Computed minimum direct gap and electron affinity across single layers

We calculated the minimum direct gap and electron affinity for 11 single layers using PBEsol+D3(BJ) in GPAW, and the results are gathered in the table.

| crystal | minimum direct gap (eV) | electron affinity (eV) |
|---|---|---|
| CaH2O2 | 3.7 | 1.11 |
| BN | 4.7 | 1.24 |
| CdBr2 | 3.3 | 3.74 |
| CdI2 | 2.7 | 3.77 |
| BiI3 | 2.7 | 3.83 |
| BiBr3 | 3.1 | 4.12 |
| BAs | 0.7 | 4.22 |
| BSb | 0.3 | 4.24 |
| P | 0.5 | 4.29 |
| BP | 0.9 | 4.30 |
| BiSbTeSe2 | 1.2 | 4.59 |

By and large, the electron affinity and the minimum direct gap move in opposite directions here: where the electron affinity is larger, the minimum direct gap is usually smaller. The trend does not hold for BiSbTeSe2 compared with BSb. Although BiSbTeSe2 has the larger electron affinity, 4.59 eV against 4.24 eV, its minimum direct gap of 1.2 eV is larger than the 0.3 eV of BSb. The largest minimum direct gap in the table belongs to BN, at 4.7 eV. At the other end, BSb has the smallest minimum direct gap, at 0.3 eV.